Computed density of states near the Fermi level and work function of films that contain zirconium

Calculations with LDA in GPAW 26.7.0 yield the density of states near the Fermi level and work function for 14 films that contain zirconium. These values make up the table. The crystal structures had been relaxed beforehand with a different method, PBEsol.

\begin{tabular}{lrrrr}
\hline
crystal & crystal structure & film & DOS within 0.2 eV of the Fermi level (states/eV per atom) & work function (eV) \\
\hline
Mg2Zr5Be3B5(11-20) & – & 8 Å, Mg at the surface & 0.52 & 3.949 \\
Sc3Zr3Al2(111) & – & 10 Å, Zr at the surface & 1.37 & 4.243 \\
ZrBeB(11-20) & – & 8 Å, Be at the surface & 0.49 & 3.993 \\
ZrTiSi2(010) & Pmn2\_1 & 20.1 Å & 0.48 & 2.920 \\
LiZr(100) & P4/nmm & 4.5 Å & 1.09 & 3.458 \\
Mg2Zr5Hf3(11-20) & – & 8 Å, Mg at the surface & 1.17 & 3.456 \\
ZrHfAu(001) & – & 12 Å, Zr at the surface & 1.16 & 4.220 \\
ZrGe(100) & Pnma & 10.5 Å & 0.57 & 3.057 \\
Zr5Hf3Ga2(11-20) & – & 8 Å, Ga at the surface & 1.37 & 3.784 \\
ZrTiSi2Ge2(100) & C2 & 10.9 Å & 0.49 & 4.278 \\
ZrCo2Si2(100) & I4/mmm & 5.6 Å & 1.02 & 4.719 \\
ZrTiSi4(110) & C2/m & 10.5 Å & 0.42 & 3.447 \\
Zr2SiGe(100) & Pmn2\_1 & 5.7 Å & 0.42 & 3.991 \\
ZrHfIn2(010) & P2\_1/m & 10.2 Å & 0.79 & 4.113 \\
\hline
\end{tabular}

Of all crystals in the table, ZrCo2Si2(100) has the largest work function, at 4.719 eV. The smallest work function belongs to ZrTiSi2(010), at 2.920 eV. No clear trend links the work function to the density of states near the Fermi level here. Similar densities of states near the Fermi level need not mean similar work functions. For Mg2Zr5Hf3(11-20) and ZrHfAu(001) the density of states near the Fermi level is 1.17 states/eV per atom and 1.16 states/eV per atom, while the work function is 3.456 eV and 4.220 eV.